Maximum shift of a host atom and outward shift of the neighbours of titanium vacancies in crystals that contain oxygen

Take 7 titanium vacancies in crystals that contain oxygen. Their maximum shift of a host atom and outward shift of the neighbours, as listed below, were obtained from MACE-MPA-0 calculations in MACE.

| crystal | crystal structure | defect | max. shift of a host atom (Å) | mean outward shift of neighbours (Å) |
|---|---|---|---|---|
| HfTi2VO8 | Cmmm | Ti vacancy, cell of 23 atoms | 0.33 | 0.19 |
| Ba2SrTi3O9 | Amm2 | Ti vacancy (site 1 of 2), cell of 29 atoms | 0.35 | 0.18 |
| Ti2O3 | R-3c | Ti vacancy, cell of 39 atoms | 0.18 | 0.14 |
| MgTi4O8 | R-3m | Ti vacancy (site 1 of 2), cell of 25 atoms | 0.62 | 0.11 |
| TiGeO4 | Cmmm | Ti vacancy, cell of 23 atoms | 0.18 | 0.10 |
| Sr5ZrTi4O15 | R-3m | Ti vacancy (site 1 of 2), cell of 24 atoms | 0.28 | 0.08 |
| TiO2 | C222_1 | Ti vacancy, cell of 35 atoms | 1.41 | -0.05 |

The Ti vacancy in HfTi2VO8 has the largest outward shift of the neighbours here, 0.19 Å. The Ti vacancy in TiO2 has the smallest, -0.05 Å. Does the maximum shift of a host atom follow the outward shift of the neighbours? In this table, not in any clear way.